Density, formation energy, effective electron mass and band gap for crystals of space group C2/m

We calculated the density, formation energy, effective electron mass and band gap of 14 crystals of space group C2/m with LAK, using VASP 6.6.1. The values are collected below.

| crystal | density (g/cm³) | formation energy (eV/atom) | electron mass (mₑ) | band gap (eV) |
|---|---|---|---|---|
| WPb2O5 | 7.80 | −2.061 | 1.09 | 3.361 |
| Pb2TeO5 | 7.17 | −1.339 | 0.61 | 2.074 |
| ZnPb2O3 | 7.05 | −1.392 | 0.71 | 2.014 |
| Pb2SO5 | 6.87 | −1.715 | 0.59 | 3.563 |
| Sr2BiSbO6 | 6.63 | −2.328 | 0.45 | 2.875 |
| SiGeSn2O8 | 6.19 | −2.105 | 0.27 | 2.414 |
| Ca2BiSbO6 | 5.93 | −2.309 | 0.57 | 3.059 |
| Mg2Bi2O7 | 5.84 | −1.542 | 0.23 | 0.866 |
| Zr2SiGeO8 | 5.21 | −2.918 | 0.48 | 1.980 |
| Ti2SiGeO8 | 4.62 | −2.840 | 0.77 | 1.697 |
| Sc2Sn2O7 | 4.50 | −2.705 | 0.47 | 3.562 |
| Mg2Sb2O7 | 4.45 | −2.122 | 0.36 | 3.028 |
| Sc2Si2O7 | 3.33 | −3.503 | 1.98 | 4.987 |
| Mg2P2O7 | 3.16 | −2.850 | 0.46 | 6.362 |

WPb2O5 has the highest density, at 7.80 g/cm³. Mg2P2O7 has the lowest, at 3.16 g/cm³. Crystals with a higher formation energy mostly have a higher density as well. Mg2Bi2O7 and Sr2BiSbO6 break the pattern. Mg2Bi2O7 has the higher formation energy, −1.542 eV/atom to −2.328 eV/atom, but its density is lower, 5.84 g/cm³ to 6.63 g/cm³.